Table of maximum gap near the Fermi level and distance to the site's neighbours for point defects in crystals that contain antimony

Listed here are 18 point defects in crystals that contain antimony together with their maximum gap near the Fermi level and distance to the site's neighbours, which were obtained from PBE calculations in VASP.

| crystal | crystal structure | defect | max. gap near the Fermi level (eV) | mean distance to neighbours (Å) |
|---|---|---|---|---|
| Sr3SbN | Pm-3m | Si-doped, cell of 35 atoms | 0.32 | 3.63 |
| Ca3SbN | Pm-3m | Sn-doped, cell of 35 atoms | 0.33 | 3.43 |
| Sb2As2Te5Se | Cm | I-doped, cell of 30 atoms | 0.38 | 3.25 |
| Sb2TeSe2 | – | Cl-doped, sheet, cell of 35 atoms | 0.56 | 2.96 |
| SnSb2Te4 | – | 6.25% P, sheet | 0.56 | 2.95 |
| Li3Sb | Fm-3m | 4.17% Pb | 0.66 | 2.92 |
| Sb2Te3 | – | 12.5% Si, sheet | 0.53 | 2.91 |
| BiSbTe2Se | – | Mg-doped, sheet, cell of 20 atoms | 0.74 | 2.91 |
| AlSb | wurtzite | Sn-doped, cell of 36 atoms | 0.38 | 2.89 |
| Al3In2Sb5 | R3m | Ga-doped, cell of 30 atoms | 0.35 | 2.69 |
| Al2GaSb3 | Imm2 | Sn-doped, cell of 30 atoms | 0.68 | 2.66 |
| Li2NbSbO6 | R3 | Pb-doped, cell of 40 atoms | 1.44 | 2.52 |
| K3Au3Sb2 | R-3m | Ge-doped, cell of 32 atoms | 0.46 | 2.48 |
| Al3SbAs2 | P3m1 | 8.33% Be | 0.79 | 2.34 |
| BiSbO4 | C2/c | 16.7% Pb | 1.95 | 2.30 |
| Al5SbAs4 | R3m | C-doped, cell of 30 atoms | 0.67 | 2.03 |
| LiSn2SbO6 | R3 | Nb-doped, cell of 30 atoms | 1.24 | 2.03 |
| Sb2O5 | C2/c | Ti-doped, cell of 28 atoms | 0.97 | 2.02 |

Of all entries, Ti-doped Sb2O5 has the smallest distance to the site's neighbours at 2.02 Å, whereas Si-doped Sr3SbN reaches 3.63 Å, the largest distance to the site's neighbours listed. There is a general tendency for the maximum gap near the Fermi level to be smaller where the distance to the site's neighbours is larger. An exception is Cl-doped Sb2TeSe2: its distance to the site's neighbours (2.96 Å) is larger than that of Ga-doped Al3In2Sb5 (2.69 Å), yet its maximum gap near the Fermi level, 0.56 eV, is larger than that of Ga-doped Al3In2Sb5 (0.35 eV). The crystals Pb-doped Li2NbSbO6 and Ge-doped K3Au3Sb2 have almost the same distance to the site's neighbours, 2.52 Å and 2.48 Å, but clearly different values of maximum gap near the Fermi level, 1.44 eV and 0.46 eV. On average, crystals that contain oxygen (4 of them) show a distance to the site's neighbours of 2.22 Å, and the others one of 2.86 Å.